## Calculated substitution energy and distance to the site's neighbours of tungsten-doped crystals

Calculations with PET-OMat-S+D3(BJ), carried out in UPET 0.3.1, provided the substitution energy and distance to the site's neighbours of the 8 tungsten-doped crystals given in the table.

| crystal | crystal structure | defect | substitution energy (eV) | mean distance to neighbours (Å) |
|---|---|---|---|---|
| MoS2 | P6_3/mmc | W-doped, cell of 24 atoms | 0.2 | 2.40 |
| Mo2SeS3 | C2/m | W-doped, cell of 24 atoms | 0.2 | 2.44 |
| GaSe | P-6m2 | W-doped, cell of 32 atoms | 3.8 | 2.45 |
| Mo4Se3S5 | P3m1 | W-doped, cell of 36 atoms | 0.3 | 2.46 |
| Mo4Se7S | P3m1 | W-doped, cell of 36 atoms | 0.4 | 2.53 |
| MoSe2 | P6_3/mmc | W-doped, cell of 24 atoms | 0.4 | 2.53 |
| Zr4Ru2N | Fd-3m | W-doped, cell of 28 atoms | 0.6 | 2.59 |
| CdTe | zinc blende | W-doped, cell of 32 atoms | 4.2 | 2.68 |

Where the distance to the site's neighbours is larger, the substitution energy is mostly higher too. This trend is not followed by W-doped Mo4Se7S and W-doped GaSe. For W-doped Mo4Se7S, the distance to the site's neighbours is 2.53 Å and the substitution energy is 0.4 eV, while for W-doped GaSe they are 2.45 Å and 3.8 eV. Thus the distance to the site's neighbours of W-doped Mo4Se7S is larger, but its substitution energy is lower. Among the crystals in the table, 5 contain molybdenum. Their mean substitution energy is 0.3 eV, while that of the others is 2.9 eV. A similar distance to the site's neighbours does not imply a similar substitution energy, as the comparison of W-doped Mo2SeS3 (2.44 Å, 0.2 eV) with W-doped GaSe (2.45 Å, 3.8 eV) shows.